### Single layers: minimum direct gap and energy above the bulk

The following table gives minimum direct gap and energy above the bulk for 9 single layers. The values were obtained from LDA calculations performed with CP2K.

<table>
<tr><th>crystal</th><th>minimum direct gap (eV)</th><th>energy above the bulk (J/m²)</th></tr>
<tr><td>CaSnI2F2</td><td>2.389</td><td>0.18</td></tr>
<tr><td>TiSn2Se2S4</td><td>0.560</td><td>0.23</td></tr>
<tr><td>ZrTiSn2S8</td><td>0.888</td><td>0.25</td></tr>
<tr><td>MoAsF</td><td>1.584</td><td>0.25</td></tr>
<tr><td>YBiSe2S</td><td>1.862</td><td>0.28</td></tr>
<tr><td>ScGaS3</td><td>0.977</td><td>0.33</td></tr>
<tr><td>CuSbPCl</td><td>1.076</td><td>0.38</td></tr>
<tr><td>CdSn3O4</td><td>1.444</td><td>0.55</td></tr>
<tr><td>ZrPbS2F2</td><td>2.074</td><td>0.56</td></tr>
</table>

Among the crystals listed, CaSnI2F2 has the largest minimum direct gap (2.389 eV) and TiSn2Se2S4 the smallest (0.560 eV). The energy above the bulk and the minimum direct gap of these crystals do not appear to be related in any systematic way. Of the crystals listed, 3 contain fluorine. Their mean minimum direct gap is 2.016 eV, while that of the others is 1.135 eV.